# Results for arsenic vacancies in crystals that contain arsenic: defect formation energy, outward shift of the neighbours and maximum shift of a host atom

Calculations with MACE-MPA-0+D3(BJ) in MACE 0.3.16 give the defect formation energy, outward shift of the neighbours and maximum shift of a host atom for each of the 9 arsenic vacancies in crystals that contain arsenic in the table.

```
crystal     crystal structure                                                                                 defect  defect formation energy (eV)  mean outward shift of neighbours (Å)  max. shift of a host atom (Å)
BAs                  wurtzite                                                           As vacancy, cell of 35 atoms                          3.98                                   0.3                           0.32
Al2GaAs2P                P3m1  As vacancy (next to 4 Al), +1.5% biaxial strain in the (0001) plane, cell of 23 atoms                          3.60                                  -0.3                           0.59
Ga2AsP                  P-4m2                    As vacancy, +1% biaxial strain in the (001) plane, cell of 31 atoms                          2.80                                  -0.4                           0.44
Mg6BiSbAs2                 C2                                             As vacancy (site 1 of 2), cell of 29 atoms                          2.75                                  -0.2                           0.43
Ga3As2P                  P3m1                                             As vacancy (site 2 of 2), cell of 23 atoms                          2.71                                  -0.4                           0.46
GaInAsP                    Cm                                             As vacancy (site 3 of 3), cell of 23 atoms                          1.82                                  -0.4                           0.63
AlIn6As5P2                 Cm                                             As vacancy (site 4 of 5), cell of 27 atoms                          1.81                                  -0.5                           0.65
In5Sb2As3                 R3m                                             As vacancy (site 3 of 3), cell of 29 atoms                          1.54                                  -0.5                           1.33
Ga5As3N2                 Imm2                                             As vacancy (site 1 of 2), cell of 29 atoms                          1.48                                  -0.4                           0.74
```

The defect formation energy ranges from 1.48 eV for the As vacancy in Ga5As3N2 to 3.98 eV for the As vacancy in BAs. On the whole, the maximum shift of a host atom and the defect formation energy move in opposite directions: where the maximum shift of a host atom is larger, the defect formation energy is mostly lower. Not every pair follows the tendency. The As vacancy in Al2GaAs2P has the larger maximum shift of a host atom (0.59 Å, compared with 0.43 Å for the As vacancy in Mg6BiSbAs2), yet its defect formation energy is higher (3.60 eV, compared with 2.75 eV). All defects are taken as neutral. Their energies refer to atoms exchanged with the pure elements.